Comparing volume per atom, density and bulk modulus across crystals of space group R3m

Each row of the table is one of 18 crystals of space group R3m. The columns hold volume per atom, density and bulk modulus, and these were computed in VASP with PBE+D3(BJ).

```
crystal    volume per atom (Å³)  density (g/cm³)  bulk modulus (GPa)
Sb2Te2Se                  29.54            6.494                42.2
BiSbS3                    24.52            5.783                38.1
SbAsSe3                   24.19            5.952                43.3
Zr2BrN2Cl                 17.87            5.047                52.9
BiAsTeSe2                 26.63            7.100                42.7
Mg2PI                     29.04            2.951                28.8
In2TeSe                   32.10            5.641                25.2
CdPbTe2                   37.58            6.350                17.4
Al2SeS                    22.91            2.990                32.5
GaInSe2                   26.81            5.303                28.9
BiSbTe3                   32.53            7.284                39.5
LaYGeI2                   34.04            5.408                26.1
Ga2SeS                    22.92            4.537                32.7
MoTeS                     20.13            7.027                59.7
Al2PBr                    25.60            2.673                26.3
Cd2PI                     31.12            5.105                29.8
TaS2                      18.45            7.351                57.9
WPBr                      18.38            8.877                68.4
```

Compare the columns for volume per atom and bulk modulus. Where the volume per atom is larger, the bulk modulus is mostly lower. The tendency does not hold everywhere. Take BiSbTe3 and Al2PBr. The volume per atom of BiSbTe3 is 32.53 Å³ and that of Al2PBr is 25.60 Å³, so BiSbTe3 has the larger volume per atom. Even so, the bulk modulus of BiSbTe3 is higher than that of Al2PBr, 39.5 GPa compared with 26.3 GPa.

Averaged over the 3 crystals that contain bromine, the bulk modulus is 49.2 GPa. Averaged over all other crystals, it is 36.3 GPa. For the bulk modulus, the two ends of the range are WPBr and CdPbTe2. WPBr sits at the top with 68.4 GPa, and CdPbTe2 sits at the bottom with 17.4 GPa.